### Density and volume per atom of crystals that contain beryllium

Using the unnamed code with PBE, the density and volume per atom were calculated for 8 crystals that contain beryllium. The table below shows what came out. The mean atomic mass in the table comes from the formula of each crystal, not from the calculations.

| crystal | mean atomic mass (u) | density (g/cm³) | volume per atom (Å³) |
|---|---|---|---|
| Zn3BeSe4 (Pmn2_1) | 65 | 4.95 | 21.84 |
| ZnBe2Te2O (I4/mmm) | 59 | 4.57 | 21.50 |
| BeCdS4 (P4/m) | 42 | 3.46 | 19.95 |
| LiTaBe2N3 (P-6m2) | 35 | 5.43 | 10.83 |
| ZnBe4Se (P-6m2) | 30 | 3.67 | 13.61 |
| Be2S3 (Pmm2) | 23 | 1.87 | 20.24 |
| VBe3 (Fm-3m) | 19 | 3.44 | 9.42 |
| BeH2 (P4mm) | 4 | 0.90 | 6.80 |

There is a tendency in the table: where the volume per atom is larger, the mean atomic mass is usually higher as well. It is a tendency, not a strict law, so some crystals may not follow it. Be2S3 does not follow this pattern. Its volume per atom of 20.24 Å³ is larger than the 10.83 Å³ of LiTaBe2N3, yet its mean atomic mass, 23 u, is lower than that of LiTaBe2N3 (35 u).

Keep in mind that densities from PBE are usually slightly too low, because the volumes it gives are slightly larger than measured.